# Crystals that contain oxygen compared by band gaps

Using FLEUR at the PBEsol level, the band gaps were obtained for 14 crystals that contain oxygen. They are listed below. The crystal structures had previously been relaxed with PBE. The mean atomic mass needs no calculation beyond the formula itself.

```
crystal                    mean atomic mass (u)  band gap (eV)
LiO (P6_3/mmc)                               11          1.958
NaLiNi4O6 (P-3m1)                            30          0.000
AlCuO2 (P6_3/mmc)                            31          1.775
TiGeO3 (Amm2)                                34          2.052
YCoO3 (Pnma)                                 39          0.259
ZrZnO3 (C2/m)                                41          3.202
SrNbO3 (cubic perovskite)                    46          0.000
Sr2RhO4 (I4/mmm)                             49          0.000
Ba2NbFeO6 (P4/mmm)                           52          0.000
TaFeGePbO6 (F-43m)                           61          0.000
Hf3SnO8 (C2/m)                               65          2.560
Lu3GaO6 (R3)                                 69          3.590
Gd2SO2 (P-3m1)                               76          1.951
Ba3SiO (Pm-3m)                               91          0.000
```

The band gap does not follow the mean atomic mass in any evident way in these data.